The table below lists the maximum gap near the Fermi level, change in volume per atom and distance to the site's neighbours of 8 germanium-doped crystals, all calculated with PBEsol in the unnamed code.

| crystal | crystal structure | defect | max. gap near the Fermi level (eV) | change in volume (%) | mean distance to neighbours (Å) |
|---|---|---|---|---|---|
| Ta2O5 | C2/c | Ge-doped, cell of 28 atoms | 2.97 | -1.726 | 1.916 |
| AlGaIn2O6 | P-6m2 | Ge-doped, cell of 40 atoms | 1.56 | -0.813 | 1.970 |
| Al4GaInAs2P4 | C2 | Ge-doped, cell of 36 atoms | 1.00 | 0.216 | 2.478 |
| CdSe | wurtzite | Ge-doped, cell of 36 atoms | 0.42 | 0.543 | 2.681 |
| Al3Ga2As5 | R3m | Ge-doped, cell of 30 atoms | 0.42 | 0.944 | 2.502 |
| ZrSiO4 | I4_1/amd | Ge-doped, cell of 36 atoms | 4.67 | 1.304 | 1.734 |
| AlGaO3 | R32 | Ge-doped, cell of 40 atoms | 3.18 | 2.069 | 2.039 |
| InB2N3 | Cmc2_1 | Ge-doped, cell of 48 atoms | 0.47 | 3.074 | 1.854 |

Looking down the change in volume per atom column, the values run from -1.726 % for Ge-doped Ta2O5 up to 3.074 % for Ge-doped InB2N3. Setting the change in volume per atom against the distance to the site's neighbours, we find no consistent pattern in these crystals.